## Films with (110) faces, electron affinity, band gap and mean nearest-neighbour distance from calculation

This table gives electron affinity, band gap and mean nearest-neighbour distance for 10 films with (110) faces, all values calculated with PBEsol in ABINIT 10.8.3.

```
crystal,crystal structure,film,electron affinity (eV),band gap (eV),mean nearest-neighbour distance (Å)
Zn2TeSe(110),–,"8 Å, Te at the surface",3.38,1.642,2.433
Mg3Te2S(110),–,"12 Å, S at the surface",3.79,0.560,2.676
Zn2SeO(110),–,"8 Å, O at the surface",4.96,0.495,2.086
Mg3Te2Se(110),–,"12 Å, Se at the surface",4.02,0.607,2.732
AlP(110),zinc blende,5.8 Å,5.28,0.310,2.342
GaP(110),zinc blende,3.8 Å,3.81,1.775,2.285
Zn5Se3O2(110),–,"10 Å, O at the surface",4.88,0.406,2.173
MgTe(110),–,"12 Å, Te at the surface",4.22,0.529,2.828
ZnSe(110),–,"8 Å, Se at the surface",3.78,1.905,2.391
Zn5Se3S2(110),–,"10 Å, S at the surface",3.99,1.755,2.343
```

Crystals with a larger band gap generally have a smaller electron affinity. The tendency does not hold for GaP(110) and Zn2TeSe(110): the band gap of GaP(110) is larger (1.775 eV against 1.642 eV), while its electron affinity is larger (3.81 eV against 3.38 eV).

The tendency likewise fails for Zn5Se3S2(110) and Mg3Te2S(110), since Zn5Se3S2(110) combines the larger band gap, 1.755 eV against 0.560 eV, with a larger electron affinity, 3.99 eV against 3.79 eV. The largest electron affinity, 5.28 eV, belongs to AlP(110), the smallest, 3.38 eV, to Zn2TeSe(110).